### Results for crystals that contain lead: mean nearest-neighbour distance, elastic constant C44 and formation energy

For 12 crystals that contain lead, mean nearest-neighbour distance, elastic constant C44 and formation energy were calculated with MACE-MPA-0 using MACE. The results are given below.

```
crystal           structure  mean nearest-neighbour distance (Å)  C44 (GPa)  formation energy (eV/atom)
Fe2PtPb               F-43m                               2.7678        6.9                       0.289
Pb4Te2SeS              P3m1                               2.9897        7.6                      -0.371
CaZr2Pb2             P4/nmm                               3.0976       28.7                       0.032
ZnPdRuPb               P4mm                               2.7358       29.8                       0.028
Si9Pb                 I-4m2                               2.4026       36.4                       0.129
TaPbO3     cubic perovskite                               2.2167       48.2                      -2.209
MnCoCuPb              F-43m                               2.7001       51.1                       0.311
MgPbO3                  R3c                               2.0909       64.4                      -1.757
Sr2HfPbO6            P4/mmm                               2.2525       64.8                      -2.635
KBaNbPbO6             F-43m                               2.2282       65.6                      -2.226
BaSn2PbO6            P4/mmm                               2.2433       77.5                      -1.916
Co6PbSb              P4/mmm                               2.6137       79.5                       0.278
```

- Elastic constant C44 ranges from 6.9 GPa for Fe2PtPb to 79.5 GPa for Co6PbSb.
- On the whole, elastic constant C44 decreases as mean nearest-neighbour distance increases. Entries with a larger mean nearest-neighbour distance mostly show a lower elastic constant C44.
- Compare Co6PbSb (mean nearest-neighbour distance 2.6137 Å, elastic constant C44 79.5 GPa) with TaPbO3 (mean nearest-neighbour distance 2.2167 Å, elastic constant C44 48.2 GPa). Here the crystal with the larger mean nearest-neighbour distance has the higher elastic constant C44.
- A close match in mean nearest-neighbour distance between TaPbO3 and BaSn2PbO6 (2.2167 Å, 2.2433 Å) is accompanied by a clear difference in elastic constant C44 (48.2 GPa, 77.5 GPa).